Calculated band gap and mean nearest-neighbour distance of sheets that contain bismuth

This entry covers 9 sheets that contain bismuth. Their band gap and mean nearest-neighbour distance were calculated with PBE, using the unnamed plane-wave code.

| crystal | band gap (eV) | mean nearest-neighbour distance (Å) |
|---|---|---|
| Bi4SeS5 | 1.2 | 2.631 |
| AgBiP2S6 | 2.0 | 2.185 |
| SnBiSbSe4 | 0.5 | 2.914 |
| GaSnBiSe4 | 0.3 | 2.818 |
| Bi2SbAs3Te7Se2 | 0.6 | 2.864 |
| Bi2Sb2SeS5 | 0.8 | 2.764 |
| InBiTe3 | 0.6 | 3.032 |
| Bi2Sb2Te3Se2S | 0.7 | 2.876 |
| Bi2Sb2TeSeS4 | 0.7 | 2.751 |

Sorting by mean nearest-neighbour distance roughly sorts by band gap in the opposite direction. The match is not exact. Compare InBiTe3 with GaSnBiSe4. The mean nearest-neighbour distance of InBiTe3 is larger, at 3.032 Å versus 2.818 Å. Its band gap, at 0.6 eV versus 0.3 eV, is larger all the same. The 5 crystals that contain sulfur have a mean band gap of 1.1 eV. The others have a mean of 0.5 eV. AgBiP2S6 has the largest band gap in the table, at 2.0 eV. GaSnBiSe4 has the smallest, at 0.3 eV.